Results for films with (001) faces that contain nitrogen: surface energy, work function, density of states near the Fermi level and mean nearest-neighbour distance

We calculated the surface energy, work function, density of states near the Fermi level and mean nearest-neighbour distance of 6 films with (001) faces that contain nitrogen with LDA, using VASP 6.6.1, and collect the results here.

```
crystal        crystal structure    film  surface energy (J/m²)  work function (eV)  DOS within 0.2 eV of the Fermi level (states/eV per atom)  mean nearest-neighbour distance (Å)
TaNb2CN2(001)               Immm  14.0 Å                  2.217                3.72                                                       0.45                                 2.14
Ti2NbN3(001)              I4/mmm   6.4 Å                  1.807                3.48                                                       0.37                                 2.07
HfN(001)               rock salt   4.5 Å                  1.933                3.28                                                       0.47                                 2.18
TiN(001)               rock salt  16.8 Å                  1.698                3.22                                                       0.40                                 2.06
GdN(001)               rock salt   4.9 Å                  1.033                2.56                                                       0.03                                 2.23
ThN(001)               rock salt  12.8 Å                  1.455                2.21                                                       0.43                                 2.48
```

Of all the crystals listed, TaNb2CN2(001) has the highest surface energy (2.217 J/m²) and GdN(001) the lowest (1.033 J/m²). If you sort the crystals by work function, the surface energy mostly increases along with it, though a few crystals break the pattern. Compare Ti2NbN3(001) and HfN(001). The work function is larger for Ti2NbN3(001) (3.48 eV against 3.28 eV), but the surface energy of Ti2NbN3(001) is lower (1.807 J/m² against 1.933 J/m²), contrary to the trend.